## Crystals that contain platinum and their calculated band gaps

Listed below are the band gaps of 8 crystals that contain platinum. The numbers come from calculations with G0W0@PBE as the method and VASP as the code. All calculations start from structures that were relaxed earlier with r2SCAN. The mean atomic mass in the table is not a calculated result but follows directly from the formula.

| crystal | structure | mean atomic mass (u) | band gap (eV) |
|---|---|---|---|
| PtRu | P4/mmm | 148.1 | 0.0 |
| Rb2Pt3Se4 | Fmmm | 119.1 | 1.9 |
| Hf2NiPtGe2 | P-4m2 | 126.0 | 0.7 |
| Cs2PtF6 | P-3m1 | 63.9 | 6.4 |
| Ti2NiPtGe2 | P-4m2 | 82.5 | 0.6 |
| Cs2PtCl6 | Fm-3m | 74.8 | 4.4 |
| Rb2Pt3Se2S2 | Fmm2 | 108.7 | 2.1 |
| Rb2Pt3S4 | Fmmm | 98.3 | 2.4 |

No crystal here exceeds Cs2PtF6 in band gap, which reaches 6.4 eV, and none falls below PtRu, which comes to 0.0 eV. As a rule, where the band gap is larger, the mean atomic mass is lower. Rb2Pt3Se4 and Ti2NiPtGe2 go against this tendency: Rb2Pt3Se4 has the larger band gap (1.9 eV against 0.6 eV), yet its mean atomic mass is higher, 119.1 u against 82.5 u.